The table contains 8 crystals that contain tellurium. For each crystal it shows the mean nearest-neighbour distance, minimum optical phonon frequency, maximum zone-centre phonon frequency without LO shift and shear modulus, calculated with Stillinger-Weber in LAMMPS.

| crystal | structure | mean nearest-neighbour distance (Å) | min. optical phonon at Γ (cm⁻¹) | max. phonon at Γ, no LO shift (cm⁻¹) | shear modulus (GPa) |
|---|---|---|---|---|---|
| Zn2Hg2Te2SeS | Pmm2 | 2.5172 | 45.9 | 415 | 22 |
| Cd4TeS3 | P-43m | 2.5785 | 103.0 | 366 | 34 |
| Zn3Te2Se | Imm2 | 2.5250 | 76.6 | 311 | 28 |
| Hg4Te3Se | P-4m2 | 2.7419 | 36.5 | 202 | 15 |
| Zn2TeSe | Pmn2_1 | 2.5089 | 76.1 | 320 | 32 |
| Cd6Te5Se | Cm | 2.7428 | 55.9 | 228 | 21 |
| Zn2CdTe2S | Cm | 2.4983 | 72.7 | 417 | 28 |
| Cd4HgTe5 | Cm | 2.8018 | 47.3 | 201 | 19 |

Of all crystals in the table, Cd4TeS3 has the highest shear modulus and Hg4Te3Se the lowest. In general, the shear modulus is higher where the minimum optical phonon frequency is higher, although there are exceptions. Compare Zn3Te2Se and Zn2TeSe. Zn3Te2Se has the higher minimum optical phonon frequency, 76.6 cm⁻¹ against 76.1 cm⁻¹. Its shear modulus, however, is lower: 28 GPa against 32 GPa. For the 3 crystals that contain mercury, the mean shear modulus is 19 GPa, compared with 29 GPa for the others.